# Electronic permittivity and minimum direct gap for a set of crystals of four elements

For this part of the work we calculated the electronic permittivity and minimum direct gap of 10 crystals of four elements, using PBEsol as implemented in Quantum ESPRESSO, and the results are collected in the table below.

```
crystal,structure,electronic relative permittivity,minimum direct gap (eV)
MgCd3SeS3,R3m,5.99,1.322
LaMg2Te3F,P-6m2,8.83,1.396
LaCuSeO,P4/nmm,8.41,1.442
BaCdFeH6,F-43m,7.48,1.522
CaHfMoO6,P312,4.75,2.856
Cs2NaInCl6,Fm-3m,2.98,3.093
Ba2YTaO6,Fm-3m,4.68,3.433
Rb2LaAgCl6,Fm-3m,3.14,3.560
SiGeN2O,P2_1,3.72,3.827
Cs2NaAlCl6,Fm-3m,2.94,4.065
```

The largest minimum direct gap in the table belongs to Cs2NaAlCl6 (4.065 eV), and the smallest to MgCd3SeS3 (1.322 eV). The table suggests that a higher electronic permittivity goes, more often than not, with a smaller minimum direct gap. Against this trend, LaCuSeO combines a higher electronic permittivity than MgCd3SeS3 (8.41 versus 5.99) with a minimum direct gap that is larger (1.442 eV versus 1.322 eV). The 3 crystals that contain chlorine have a mean minimum direct gap of 3.573 eV, against 2.257 eV for the remaining ones.